The table lists the electron affinity and band gap of 10 films with (0001) faces, all calculated with LDA in VASP. The crystal structures had been relaxed with PBE before these calculations.

```
crystal,crystal structure,film,electron affinity (eV),band gap (eV)
Sn3N4(0001),P6_3/m,6.9 Å,5.9,0.20
In2S3(0001),R-3c,6.0 Å,5.1,1.10
Si3N4(0001),P6_3/m,4.4 Å,4.9,1.19
ZnSnO3(0001),R-3,9.5 Å,5.4,1.88
Si2SeO3(0001),–,"7 Å, Se at the surface",4.4,2.18
Si2SO3(0001),–,"7 Å, S at the surface",4.6,2.63
AlN(0001),P6_3/mmc,6.3 Å,2.5,3.19
SiO2(0001),–,"7 Å, O at the surface",5.3,3.39
AlGaO3(0001),R-3,17.9 Å,3.5,3.50
LiTaO3(0001),R-3,19.3 Å,2.7,4.36
```

Sn3N4(0001) reaches the largest electron affinity in the table (5.9 eV), while AlN(0001) has the smallest (2.5 eV). In most pairs of crystals, the one with the larger band gap has the smaller electron affinity. SiO2(0001) and Si2SeO3(0001) go against this tendency. SiO2(0001) has the larger band gap (3.39 eV against 2.18 eV), yet its electron affinity, 5.3 eV, is larger than that of Si2SeO3(0001), 4.4 eV. ZnSnO3(0001) and In2S3(0001) do not follow the tendency either. ZnSnO3(0001) reaches the larger band gap of the two (1.88 eV against 1.10 eV), yet its electron affinity (5.4 eV) is larger than that of In2S3(0001) (5.1 eV).